Calculated surface energy and density of states near the Fermi level for films that contain tungsten

This log entry collects the surface energy and density of states near the Fermi level of 12 films that contain tungsten, calculated at the PBEsol level in GPAW.

| crystal | crystal structure | film | surface energy (J/m²) | DOS within 0.2 eV of the Fermi level (states/eV per atom) |
|---|---|---|---|---|
| CoW2B2(100) | Immm | 6.3 Å | 4.2 | 0.55 |
| W2Mo(10-10) | CdI2 type | 15.4 Å | 3.7 | 0.60 |
| W3Mo2(110) | C2/m | 8.4 Å | 3.6 | 0.75 |
| ReW3(010) | Immm | 8.9 Å | 3.5 | 0.96 |
| NiPtW(010) | Imm2 | 5.6 Å | 3.4 | 1.44 |
| Nb2WMo3(010) | Cmm2 | 4.5 Å | 2.9 | 1.08 |
| WSiGe(100) | P4/nmm | 11.4 Å | 2.5 | 0.53 |
| RuWP2(010) | Pmn2_1 | 11.6 Å | 2.4 | 0.64 |
| WMoN2(100) | Imm2 | 7.1 Å | 2.3 | 0.65 |
| WMoO4(100) | Cmmm | 10.5 Å | 2.0 | 0.42 |
| NbWSi2Ge2(100) | C2/m | 4.1 Å | 1.9 | 0.88 |
| Co2W2SeC(100) | Pmn2_1 | 5.7 Å | 1.7 | 0.95 |

NiPtW(010) has the highest density of states near the Fermi level of the set, 1.44 states/eV per atom, while the lowest density of states near the Fermi level is that of WMoO4(100), 0.42 states/eV per atom. For this set, surface energy shows no obvious dependence on density of states near the Fermi level. With almost equal density of states near the Fermi level, 0.96 states/eV per atom for ReW3(010) and 0.95 states/eV per atom for Co2W2SeC(100), the two still end up far apart in surface energy, at 3.5 J/m² and 1.7 J/m².